Below are 10 point defects in crystals that contain aluminium with their defect formation energy and outward shift of the neighbours. All values come from MACE-MPA-0 calculations run in MACE.

| crystal | crystal structure | defect | defect formation energy (eV) | mean outward shift of neighbours (Å) |
|---|---|---|---|---|
| AlIn4As4P | Cm | As vacancy (site 4 of 4), cell of 29 atoms | 2.17 | -0.469 |
| Al5GaAs6 | P3m1 | As vacancy (site 6 of 6), cell of 35 atoms | 3.30 | -0.342 |
| Al7Sb6As | R3m | Al vacancy (site 3 of 7), cell of 41 atoms | 2.06 | -0.252 |
| AlInCdO4 | Cm | Al-on-In antisite, −1.6% biaxial strain in the (11-20) plane, cell of 28 atoms | -2.76 | -0.180 |
| Al2PN | P3m1 | P vacancy, cell of 35 atoms | 1.74 | -0.117 |
| Li2AlAg | F-43m | Ag-on-Li antisite (next to 4 Al and 4 Li), cell of 32 atoms | 0.03 | -0.010 |
| Al2Ga3P3N2 | R3m | Ga-on-Al antisite (next to 1 N), cell of 30 atoms | 0.86 | 0.044 |
| Al4C3 | C2/m | C vacancy (5-fold site), +1.2% biaxial strain in the (11-20) plane, cell of 27 atoms | 0.78 | 0.071 |
| Al3InAs4 | Amm2 | In-on-As antisite (next to 4 Al), cell of 32 atoms | 2.19 | 0.140 |
| GaAlN2 | R-3m | Ga vacancy, cell of 27 atoms | 2.14 | 0.153 |

Across the table the defect formation energy ranges from -2.76 eV for the Al-on-In antisite in AlInCdO4 to 3.30 eV for the As vacancy in Al5GaAs6. Knowing the outward shift of the neighbours of a crystal in this table says little about its defect formation energy. Averaged over the 4 crystals that contain arsenic, the defect formation energy is 2.43 eV. For the rest it is 0.47 eV. Only neutral defects are considered. Their energies assume atoms are exchanged with the pure elements.